Listed here are 16 crystals that contain oxygen with their band gaps. The values come from calculations with TASK, run in GPAW. The geometries used here come from an earlier relaxation with HSE06. Unlike the other columns, the mean atomic mass requires no calculation beyond the formula.

| crystal | band gap (eV) | mean atomic mass (u) |
|---|---|---|
| Mg2SiGeO6 (C2/m) | 5.72 | 24.5 |
| ZnO2 (Pa-3) | 3.69 | 32.5 |
| SrSc2ZrO6 (P4/mmm) | 2.15 | 36.5 |
| LuScV2O8 (I-4m2) | 3.71 | 37.5 |
| MgSnO3 (cubic perovskite) | 3.54 | 38.2 |
| ZrO2 (P4_2/nmc) | 5.22 | 41.1 |
| Zr2HfTiO8 (Cmm2) | 3.52 | 44.7 |
| HfSiO4 (I4_1/amd) | 6.88 | 45.1 |
| SrZrO3 (I4/mcm) | 4.92 | 45.4 |
| Sr2TaAlO6 (P4/mmm) | 2.00 | 47.9 |
| Hf2SiGeO8 (P2/c) | 6.83 | 48.8 |
| SrO (CsCl type) | 4.32 | 51.8 |
| BaCu2O2 (I4_1/amd) | 2.15 | 59.3 |
| Ba2TaAsO6 (Fm-3m) | 2.94 | 62.7 |
| Sr3PbO4 (Pm-3m) | 2.47 | 66.8 |
| ZrSnPb2O6 (Pmm2) | 4.15 | 72.0 |

In this set, the band gap does not follow the mean atomic mass in any recognizable way. The 3 crystals that contain silicon have a mean band gap of 6.48 eV. The others average 3.44 eV. Between Sr2TaAlO6, at 2.00 eV, and HfSiO4, at 6.88 eV, lie all other band gaps of the table. Close in mean atomic mass at 47.9 u and 48.8 u, Sr2TaAlO6 and Hf2SiGeO8 stand well apart in band gap, at 2.00 eV and 6.83 eV.